This entry collects band gap and volume per atom of 9 crystals that contain nitrogen. We calculated everything with r2SCAN+rVV10, using the unnamed plane-wave code.

| crystal | structure | band gap (eV) | volume per atom (Å³) |
|---|---|---|---|
| BN | wurtzite | 5.7 | 5.88 |
| AlN | rock salt | 5.5 | 8.19 |
| BN | zinc blende | 5.0 | 5.87 |
| AlN | P6_3/mmc | 4.0 | 9.67 |
| GaAl3N4 | P4/mmm | 3.2 | 8.50 |
| TaN | P-62m | 0.0 | 11.29 |
| TaN | rock salt | 0.0 | 10.55 |
| ZrN | rock salt | 0.0 | 11.99 |
| Ta2N | P-3m1 | 0.0 | 13.26 |

In most cases the crystal with the larger volume per atom has the smaller band gap. BN (wurtzite) and BN (zinc blende) don't fit this. The volume per atom of BN (wurtzite) is larger (5.88 Å³ vs. 5.87 Å³), but its band gap of 5.7 eV is larger than the 5.0 eV of BN (zinc blende). Of all crystals in the table, Ta2N has the largest volume per atom (13.26 Å³) and BN (zinc blende) the smallest volume per atom (5.87 Å³).